For 7 cadmium-doped crystals, the table gives distance to the site's neighbours and maximum atomic spin moment as calculated with LDA in VASP.

| crystal | crystal structure | defect | mean distance to neighbours (Å) | max. spin moment of an atom (μB) |
|---|---|---|---|---|
| AlN | wurtzite | Cd-doped, cell of 36 atoms | 2.1460 | 0.114 |
| ScAlO3 | R3c | Cd-doped, cell of 40 atoms | 2.1666 | 0.103 |
| Ga3InO6 | R3 | Cd-doped, cell of 40 atoms | 2.2063 | 0.090 |
| AlGa2InO6 | R3 | Cd-doped, cell of 40 atoms | 2.2295 | 0.098 |
| ScIn3O6 | R3 | Cd-doped, cell of 40 atoms | 2.2491 | 0.101 |
| AlIn3O6 | R3 | Cd-doped, cell of 40 atoms | 2.2517 | 0.094 |
| LiAlO2 | R-3m | Cd-doped, cell of 64 atoms | 2.2700 | 0.246 |

Cd-doped LiAlO2 shows the largest distance to the site's neighbours here (2.2700 Å), Cd-doped AlN the smallest (2.1460 Å). In this table the distance to the site's neighbours and the maximum atomic spin moment show no clear relation. A mean distance to the site's neighbours of 2.2342 Å belongs to the 4 crystals that contain indium. For the remaining crystals it is 2.1942 Å.